Minimum direct gaps across a set of crystals of two elements

Using G0W0@LDA in ABINIT, minimum direct gaps were calculated for 14 crystals of two elements, and the table gives the results. The crystal structures were relaxed beforehand with another method, PBE+D3(BJ). The mean atomic mass is not a result of the calculations but follows directly from the formula.

```
crystal,minimum direct gap (eV),mean atomic mass (u)
PbI2 (CdI2 type),3.116,153.67
PdBr2 (C2/c),1.989,88.74
HfS2 (CdI2 type),2.830,80.87
CaBr2 (rutile),6.703,66.63
CaBr2 (CdI2 type),6.723,66.63
CdCl2 (P-4m2),5.182,61.10
SnS2 (P6_3mc),2.218,60.94
SnS2 (I-42d),2.623,60.94
GeS2 (P4_2/nmc),2.237,45.58
ZrO2 (CdI2 type),6.341,41.07
ZnO (wurtzite),2.301,40.69
ZnO (P6_3/mmc),2.214,40.69
GeO2 (P-3m1),5.300,34.88
SiS2 (I-42d),4.189,30.74
```

The mean atomic mass does not follow the minimum direct gap in any clear way across these crystals. Looking at the minimum direct gap alone, the range runs from 1.989 eV for PdBr2 to 6.723 eV for CaBr2 (CdI2 type).